**Data on crystals that contain oxygen: band gaps**

This table collects calculated band gaps for 8 crystals that contain oxygen, obtained with revPBE as implemented in GPAW. With PBEsol, the crystal structures had been relaxed prior to the calculations reported here. Mean atomic masses were obtained from the formulas, not from the calculations.

| crystal | structure | mean atomic mass (u) | band gap (eV) |
|---|---|---|---|
| Hf2TiGeO8 | P2 | 50.5 | 3.154 |
| ZrNbPb2O6 | R3m | 69.5 | 0.000 |
| HfSnPb2O6 | P4/mmm | 80.8 | 2.542 |
| ZrHfO4 | Pc | 55.6 | 4.011 |
| CuO | P4_2/mmc | 39.8 | 0.000 |
| WO3 | P6/mmm | 58.0 | 0.668 |
| TaAlO4 | P2/c | 45.3 | 3.738 |
| CdCo2O3 | P6_3mc | 46.4 | 0.000 |

Sorting the entries by mean atomic mass gives no recognizable pattern in the band gap. Split by whether they contain hafnium, the crystals give mean values of band gap of 3.236 eV for the 3 that do and 0.881 eV for those that do not.